Table of ionisation energy, band gap and electron affinity for films that contain oxygen

Listed are 13 films that contain oxygen with their ionisation energy, band gap and electron affinity, all calculated with HSE06 as implemented in VASP 6.6.1. All crystal structures are those relaxed with r2SCAN before the present runs.

| crystal | crystal structure | film | ionisation energy (eV) | band gap (eV) | electron affinity (eV) |
|---|---|---|---|---|---|
| RbSrCO3F(11-20) | P-6m2 | 13.2 Å | 6.552 | 5.13 | 1.42 |
| KBrO3(11-20) | R3m | 11.8 Å | 7.492 | 5.61 | 1.88 |
| HfSiO4(100) | P-42_1m | 4.5 Å | 9.334 | 6.76 | 2.57 |
| ScTaO4(100) | I-4m2 | 3.9 Å | 8.401 | 5.81 | 2.59 |
| SrCaTi2O6(100) | I-42m | 10.8 Å | 7.233 | 4.03 | 3.20 |
| ScAl2GaO6(10-10) | P-3m1 | 5.4 Å | 7.440 | 3.87 | 3.57 |
| Al3GaO6(11-20) | R-3 | 9.8 Å | 8.959 | 5.22 | 3.74 |
| ZrGeO4(010) | P2_1/c | 7.0 Å | 8.555 | 4.50 | 4.05 |
| ZnO(110) | rock salt | 9.0 Å | 6.145 | 1.55 | 4.60 |
| CdO(001) | rock salt | 11.8 Å | 5.692 | 0.98 | 4.71 |
| GeO2(001) | P4_12_12 | 7.2 Å | 9.165 | 3.97 | 5.19 |
| SnO2(0001) | P3_221 | 6.3 Å | 8.911 | 2.92 | 5.99 |
| NiAsO4(110) | I4_1md | 13.2 Å | 8.613 | 1.27 | 7.34 |

The electron affinities span 1.42 eV (RbSrCO3F(11-20)) to 7.34 eV (NiAsO4(110)). Crystals with a larger electron affinity mostly have a smaller band gap, though not without exception. Compare ScTaO4(100) with RbSrCO3F(11-20): the electron affinity is 2.59 eV against 1.42 eV, while the band gap is 5.81 eV against 5.13 eV, so the band gap of ScTaO4(100) is larger despite its larger electron affinity. Al3GaO6(11-20) is also an exception: its electron affinity of 3.74 eV is larger than the 3.20 eV of SrCaTi2O6(100), yet its band gap of 5.22 eV is larger than that of SrCaTi2O6(100) (4.03 eV).